Lattice parameter b and lattice parameter a for a set of crystals of space group Pbam that contain rhodium

VASP 6.6.1 was used to compute the lattice parameter b and lattice parameter a of 15 crystals of space group Pbam that contain rhodium with PBE. The table collects the results. One column needs no calculation. The mean atomic mass comes straight from the formula.

| crystal | b (Å) | a (Å) | mean atomic mass (u) |
|---|---|---|---|
| Li2Ni2RhC2 | 9.357 | 5.309 | 36.89 |
| Li2NiRh2Si2 | 9.755 | 6.876 | 47.79 |
| Co2Cu2RhB2 | 8.634 | 6.137 | 52.78 |
| Zn2Ni2RhC2 | 8.711 | 6.787 | 53.58 |
| Al2Ni2Rh3P | 9.965 | 5.345 | 63.88 |
| Ti3Co2Rh3 | 10.257 | 5.311 | 71.27 |
| Fe2Rh3Ge3 | 10.004 | 5.398 | 79.79 |
| V3Rh3Ru2 | 10.455 | 5.351 | 82.96 |
| FeRh4Ge3 | 10.304 | 5.579 | 85.67 |
| Co2Rh3Sn2P | 10.609 | 5.580 | 86.87 |
| Ni2Au2RhB2 | 8.453 | 7.142 | 90.84 |
| FeRh4Ge2Sn | 10.728 | 5.704 | 91.43 |
| Ga2NiRh4Sb | 10.498 | 5.568 | 91.44 |
| Fe2Au2Rh3P | 10.527 | 5.119 | 105.67 |
| CoRh4Pb2P | 10.723 | 6.211 | 114.49 |

FeRh4Ge2Sn has the largest lattice parameter b in the table, at 10.728 Å. Ni2Au2RhB2 has the smallest, at 8.453 Å. In most cases, the crystal with the larger lattice parameter b also has the higher mean atomic mass. The tendency does not hold for Al2Ni2Rh3P and Ni2Au2RhB2. With 9.965 Å against 8.453 Å, Al2Ni2Rh3P has the larger lattice parameter b, but with 63.88 u against 90.84 u, its mean atomic mass is lower. On average, the lattice parameter b is 9.457 Å for the 6 crystals that contain nickel, and 10.249 Å for the others.